Computed Debye temperature, lattice parameter a and Young's modulus of crystals of space group Fm-3m that contain oxygen

This table holds 15 crystals of space group Fm-3m that contain oxygen. Its columns give the Debye temperature, lattice parameter a and Young's modulus. All values came from MACE-MPA-0 calculations in MACE 0.3.16.

| crystal | elastic Debye temperature (K) | a (Å) | Young's modulus (GPa) |
|---|---|---|---|
| Ca6SnPbO2 | 360 | 9.78 | 100 |
| Ba2TlRuO6 | 340 | 8.47 | 124 |
| PaBa2SmO6 | 366 | 8.97 | 149 |
| Ba2BiAsO6 | 383 | 8.45 | 152 |
| BaCaRu2O6 | 432 | 8.01 | 152 |
| SrNb2PbO6 | 399 | 8.21 | 153 |
| NaZr2BiO6 | 446 | 8.32 | 165 |
| NaScTa2O6 | 429 | 7.97 | 167 |
| KNb2BiO6 | 438 | 8.16 | 168 |
| Ba2InOsO6 | 396 | 8.35 | 168 |
| Ba2HfNbO6 | 449 | 8.37 | 204 |
| Mg6MnO8 | 771 | 8.51 | 224 |
| Ca2AlSbO6 | 670 | 7.75 | 244 |
| CaGe2PbO6 | 551 | 7.72 | 250 |
| Na2TaNbO6 | 608 | 7.99 | 253 |

We saw a tendency in the table. Where the Young's modulus was higher, the Debye temperature was mostly higher too. An exception appeared with Ba2InOsO6. Its Young's modulus of 168 GPa exceeded the 152 GPa of BaCaRu2O6. Its Debye temperature of 396 K was nonetheless lower than that of BaCaRu2O6, which was 432 K. Among the crystals that contain barium, 6 in all, the Debye temperature averaged 394 K. The remaining crystals averaged 519 K. The Debye temperature ranged from 340 K for Ba2TlRuO6 to 771 K for Mg6MnO8.